**Crystals that contain barium: calculated band gaps**

This table collects AM05 results for the band gaps of 9 crystals that contain barium. I performed the calculations with VASP 6.6.1. The structures used here had been relaxed beforehand with r2SCAN, a different method. Unlike the other columns, the mean atomic mass requires no calculation and is derived from the formula alone.

```
crystal              mean atomic mass (u)  band gap (eV)
BaSrZrTiO6 (P4/nmm)                  46.0           2.36
BaCaZr2O6 (P4/mmm)                   45.6           3.21
BaZrO3 (I4/mcm)                      55.3           3.16
BaGa2Au3 (P-3m1)                    144.6           0.00
BaHfAl2O6 (I-42m)                    46.6           3.44
BaCaHf2O6 (P4/mmm)                   63.0           3.60
BaCaTi2O6 (P4/mmm)                   36.9           1.79
BaSrZr2O6 (P4/mmm)                   50.3           3.20
BaSrCo2O6 (P4/mmm)                   43.9           0.00
```

Within this table, the band gap and the mean atomic mass appear to be unrelated. The band gap increases monotonically in the series BaCaTi2O6 1.79 eV, BaCaZr2O6 3.21 eV, BaCaHf2O6 3.60 eV. Among the crystals, 4 contain zirconium. Their mean band gap is 2.98 eV, compared with 1.77 eV for the others.